Calculated degree of spin polarisation near the Fermi level, Fermi velocity and maximum atomic spin moment of crystals of space group P-3m1

The following table gives calculated values of degree of spin polarisation near the Fermi level, Fermi velocity and maximum atomic spin moment for 10 crystals of space group P-3m1. The calculations were carried out in SIESTA at the PBE level. No calculation was needed for the mean atomic mass, which is obtained directly from the chemical formula.

```
crystal	degree of spin polarisation (%)	mean atomic mass (u)	mean Fermi velocity (×10⁵ m/s)	max. spin moment of an atom (μB)
NaVS2	100.0	34.51	0.79	2.02
FeCoNi2	69.6	58.04	2.91	2.60
MnCrAs2	13.9	64.19	3.90	3.09
TiCrSe2	2.4	64.45	2.62	3.55
MnNiAs2	22.5	65.87	4.83	2.78
TaMnP2	18.7	74.46	3.48	2.26
Ni2Pd	78.8	74.60	2.46	0.77
Co2Pd	62.9	74.76	3.70	1.79
MnCrSb2	13.7	87.61	4.50	3.30
FeNi2Ir	39.7	91.36	2.56	2.82
```

The degree of spin polarisation near the Fermi level and the maximum atomic spin moment broadly move in opposite directions, so that crystals whose degree of spin polarisation near the Fermi level is higher usually have a smaller maximum atomic spin moment. Not all crystals follow the trend, as FeNi2Ir and TaMnP2 show. The degree of spin polarisation near the Fermi level is higher for FeNi2Ir (39.7 % versus 18.7 %), but the maximum atomic spin moment of FeNi2Ir, 2.82 μB, is larger than that of TaMnP2, 2.26 μB. The 3 crystals that contain chromium have a mean degree of spin polarisation near the Fermi level of 10.0 %, while the remaining crystals average 56.0 %.